## Calculated minimum direct gaps of crystals that contain selenium

This page collects calculated minimum direct gaps for 10 crystals that contain selenium. The calculations were carried out in GPAW at the HSE06@PBE level. The calculations were done on structures that had previously been relaxed with PBE. The mean atomic mass is not a calculated result but follows from the formula.

| crystal | structure | mean atomic mass (u) | minimum direct gap (eV) |
|---|---|---|---|
| Cd3HgSe2S2 | Pmm2 | 95.0 | 1.076 |
| YAgSe2 | P3m1 | 88.7 | 1.988 |
| Hf2SeSCl4 | P4/mmm | 76.2 | 2.003 |
| Ge3TeSeS | Cm | 76.1 | 0.196 |
| ZnSe | zinc blende | 72.2 | 2.113 |
| K3GaSe3 | P2_1/c | 60.6 | 3.041 |
| K5NaSe3 | P-62m | 50.6 | 1.952 |
| Mg6Te2SeS3 | P3m1 | 48.0 | 2.118 |
| KNaSe | Pnma | 47.0 | 2.875 |
| Na2Se | antifluorite | 41.7 | 2.854 |

When the crystals are compared by mean atomic mass, those with the higher values are mostly found to have a smaller minimum direct gap. YAgSe2 and Ge3TeSeS go against this. Although the mean atomic mass of YAgSe2 (88.7 u) is higher than that of Ge3TeSeS (76.1 u), a larger minimum direct gap is obtained for YAgSe2: 1.988 eV against 0.196 eV. Likewise, Hf2SeSCl4 is found to have a higher mean atomic mass than K5NaSe3 (76.2 u and 50.6 u, respectively), yet a minimum direct gap that is larger (2.003 eV and 1.952 eV). The 4 crystals that contain sulfur have a mean minimum direct gap of 1.348 eV, the others one of 2.470 eV.